## Calculated ionisation energy, in-plane Young's modulus and electron affinity for a set of sheets that contain tin

Calculations with the unnamed code at the r2SCAN level supply the ionisation energy, in-plane Young's modulus and electron affinity of the 7 sheets that contain tin assembled in the table.

```
crystal,ionisation energy (eV),in-plane Young's modulus (N/m),electron affinity (eV)
Sn2BrN,5.405,58.3,4.68
SnSe2,6.363,64.2,5.23
SnSeS,6.511,68.5,5.30
Zr3SnS8,6.918,68.6,6.47
Ti3SnS8,6.477,71.3,6.37
SnS2,7.136,74.4,5.17
Hf3SnS8,6.871,74.5,6.35
```

The data suggest that the in-plane Young's modulus is generally higher in crystals whose ionisation energy is higher. A counterexample is provided by SnSeS, whose ionisation energy is higher than that of Ti3SnS8 (6.511 eV against 6.477 eV) while its in-plane Young's modulus is lower (68.5 N/m against 71.3 N/m). Of the crystals in the table, Hf3SnS8 has the highest in-plane Young's modulus, at 74.5 N/m, while Sn2BrN has the lowest, at 58.3 N/m.